### Calculated Debye temperature, formation energy and elastic constant C13 for crystals of three elements

Here are calculated Debye temperature, formation energy and elastic constant C13 for 12 crystals of three elements. The calculations were done with PET-MAD-S 1.6 in UPET 0.3.1.

```
crystal,structure,elastic Debye temperature (K),formation energy (eV/atom),C13 (GPa)
In2AsP,I-42d,253.32,-0.3777,49
KSn2As2,R-3m,207.25,-0.3461,18
Sr2CdPt,R3m,147.47,-0.5666,18
NbVN2,P-6,784.08,-1.2116,136
Hf2SN2,P6_3/mmc,347.70,-2.0284,93
In2SbP,R3m,223.87,-0.2447,32
CdZnS2,R3m,261.53,-0.8936,45
Zr2RuC,P6_3/mmc,443.65,-0.6036,113
LaAl3Pd,I4mm,318.73,-0.7643,64
SiPbC2,I-42d,497.46,0.6330,115
Na6BiP,P-6m2,207.35,-0.4630,4
Sc3In2N5,R-3m,650.82,-1.3052,91
```

Where the elastic constant C13 is higher, the Debye temperature is usually higher too. Zr2RuC does not fit the trend. Compared with Sc3In2N5, its elastic constant C13 is higher (113 GPa against 91 GPa), while its Debye temperature is lower (443.65 K against 650.82 K). Mean Debye temperature: 594.20 K for the 3 crystals that contain nitrogen, 284.51 K for all others.